### Crystals of four elements: effective electron mass, Debye temperature and band gap

This table holds 6 crystals of four elements. For each one it gives the effective electron mass, Debye temperature and band gap, as calculated with HSE12s in the unnamed plane-wave code.

```
crystal     structure  electron mass (mₑ)  elastic Debye temperature (K)  band gap (eV)
Ga2Cu2Te3S         C2                0.14                          255.8          1.653
AlGaAu2O4        R-3m                0.50                          400.0          1.593
AlGaCu2O4        R-3m                0.56                          544.7          3.261
YScAg2S4         Cmm2                0.65                          328.6          2.023
Ga2Cu2TeS3         C2                0.19                          315.8          2.076
GaCuTeS            Cc                0.16                          283.7          1.869
```

In most cases, a crystal with a larger effective electron mass also has a higher Debye temperature. This is a tendency, not a law. Compare YScAg2S4 and AlGaAu2O4: effective electron mass 0.65 mₑ and 0.50 mₑ, Debye temperature 328.6 K and 400.0 K. Here the crystal with the larger effective electron mass has the lower Debye temperature, against the trend. Of the crystals here, 3 contain tellurium. For them the mean Debye temperature is 285.1 K, against 424.4 K for the others.